# Crystals that contain oxygen: shear modulus, band gap and minimum optical phonon frequency

The data set covers 13 crystals that contain oxygen. For each of them it gives the shear modulus, band gap and minimum optical phonon frequency, calculated with PBEsol using the unnamed code.

```
crystal,shear modulus (GPa),band gap (eV),min. optical phonon at Γ (cm⁻¹)
MgGeO3 (R-3),98.7,3.919,197.06
AlGaCO (P3m1),58.3,0.000,154.43
CaCuO2 (P4/mmm),71.4,0.000,114.57
Zn2GaNO2 (Cmc2_1),57.4,1.086,102.37
SbO2 (C2/c),63.2,2.265,82.49
TiSiO4 (Cmmm),149.8,1.080,81.19
Zn4SiSnO8 (I-4),31.3,1.741,78.25
Ba3Hf2PbO9 (P4/mmm),91.3,1.037,61.27
Ag2SiO3 (Pmmn),30.2,0.000,36.09
PbSO4 (Pmn2_1),16.8,4.053,30.37
NaLaPb2O6 (P4/mmm),48.3,0.000,-136.34
SrCaZr2O6 (Fm-3m),91.0,3.296,-215.98
Ru3WO8 (Immm),92.0,0.000,-223.06
```

As far as this table goes, band gap does not follow minimum optical phonon frequency in any clear way. The band gaps here come from PBEsol, which usually gives smaller values than are measured. Phonon frequencies below zero in this table are imaginary frequencies written with a minus sign. They show that the structure is not stable in this form.